### Calculated values of Young's modulus, density and transverse speed of sound, crystals that contain fluorine

This table collects calculated Young's modulus, density and transverse speed of sound for 13 crystals that contain fluorine. The calculations used PBEsol and were carried out in VASP.

\begin{tabular}{lrrr}
\hline
crystal & Young's modulus (GPa) & density (g/cm³) & transverse speed of sound (km/s) \\
\hline
KClF2 (R-3m) & 19 & 2.7 & 1.6 \\
K4Cl3F (Pm-3m) & 28 & 2.1 & 2.3 \\
Cs2HgF4 (I4/mmm) & 29 & 5.8 & 1.4 \\
Cs2AlAgF6 (Fm-3m) & 34 & 5.3 & 1.5 \\
Zn3Br4F2 (I4/mmm) & 40 & 4.3 & 1.9 \\
NaAgAu2F8 (I422) & 43 & 6.6 & 1.6 \\
NaHF2 (I4/mcm) & 55 & 2.6 & 2.9 \\
Li3AgF4 (Pm-3m) & 56 & 3.8 & 2.3 \\
ScH2F (P4/mmm) & 69 & 1.8 & 3.8 \\
BaSiF6 (R-3m) & 72 & 4.5 & 2.5 \\
ZnTlF3 (cubic perovskite) & 86 & 7.8 & 2.0 \\
NaScF4 (R-3m) & 87 & 3.3 & 3.2 \\
ScF3 (ReO3 type) & 112 & 2.6 & 4.1 \\
\hline
\end{tabular}

As a rule, the density falls as the transverse speed of sound rises, although individual crystals deviate. Compare BaSiF6 and KClF2: the transverse speed of sound is 2.5 km/s for BaSiF6 and 1.6 km/s for KClF2, so BaSiF6 has the higher transverse speed of sound. Its density is nevertheless higher, at 4.5 g/cm³ against 2.7 g/cm³.